**Table of maximum atomic spin moment and gap between filled and empty levels for point defects in crystals that contain sulfur**

Included here are 10 point defects in crystals that contain sulfur, each with its maximum atomic spin moment and gap between filled and empty levels. The calculations were carried out in GPAW at the PBEsol level. All structures were relaxed with PBE in an earlier step, and were not relaxed again for these calculations.

```
crystal,crystal structure,defect,max. spin moment of an atom (μB),gap between filled and empty levels (eV)
BaSeS,Cc,"As-doped, cell of 24 atoms",0.20,0.230
KFeS2,C2/c,"Se-doped, cell of 32 atoms",2.69,0.503
MnPS3,–,"P-on-Mn antisite, sheet, cell of 30 atoms",4.15,0.000
Li8S3O,Pm-3m,"As-doped, cell of 48 atoms",0.24,0.000
MnZnS2,P3m1,25% Cu,4.19,0.000
Zn6SeS5,P3m1,"Zn vacancy (site 4 of 6), cell of 35 atoms",0.00,0.000
InTlP2S7,C2,25% Ge,0.25,0.438
LiYS2,R-3m,25% Ti,0.66,0.000
CsGaS2,C2/c,"Ga vacancy, cell of 31 atoms",0.19,0.046
ZnGa2S4,I-4,"Pb-doped, cell of 35 atoms",0.12,0.167
```

The gap between filled and empty levels of a crystal here gives little indication of its maximum atomic spin moment.